## Mean nearest-neighbour distance, elastic constant C11, maximum zone-centre phonon frequency without LO shift and density of crystals of space group Fd-3m, as calculated

Each row is one of 8 crystals of space group Fd-3m, and the columns give the mean nearest-neighbour distance, elastic constant C11, maximum zone-centre phonon frequency without LO shift and density. The numbers are calculated, using PET-MAD-S 1.6 as implemented in UPET.

\begin{tabular}{lrrrr}
\hline
crystal & mean nearest-neighbour distance (Å) & C11 (GPa) & max. phonon at Γ, no LO shift (cm⁻¹) & density (g/cm³) \\
\hline
In3Te4 & 2.9060 & 47.0 & 148.87 & 5.90 \\
V2Pb2O7 & 1.9943 & 241.2 & 649.92 & 7.76 \\
CsW2N6 & 2.1578 & 110.2 & 804.18 & 6.09 \\
Zn3O4 & 1.9742 & 157.9 & 609.70 & 5.85 \\
CsW2S6 & 2.5143 & 126.3 & 482.82 & 4.74 \\
Ga3Te4 & 2.7359 & 52.3 & 177.11 & 5.88 \\
Al3S4 & 2.3417 & 114.7 & 406.22 & 2.73 \\
Al3Te4 & 2.7162 & 72.4 & 309.71 & 4.96 \\
\hline
\end{tabular}

- The elastic constant C11 spans from 47.0 GPa for In3Te4 up to 241.2 GPa for V2Pb2O7.
- If you sort by elastic constant C11, the mean nearest-neighbour distance tends to drop as you go along. It is a tendency, not a strict rule.
- One pair that breaks the pattern is CsW2S6 and CsW2N6. The elastic constant C11 of CsW2S6 is 126.3 GPa and that of CsW2N6 is 110.2 GPa, yet the mean nearest-neighbour distance of CsW2S6, 2.5143 Å, is larger than the 2.1578 Å of CsW2N6.
- Here is a nice series: Al3Te4 72.4 GPa, Ga3Te4 52.3 GPa, In3Te4 47.0 GPa. One element moves down its group, and the elastic constant C11 shrinks with each step.
- A quick split helps here: the 3 crystals that contain tellurium come to 57.2 GPa in mean elastic constant C11, the others to 150.1 GPa.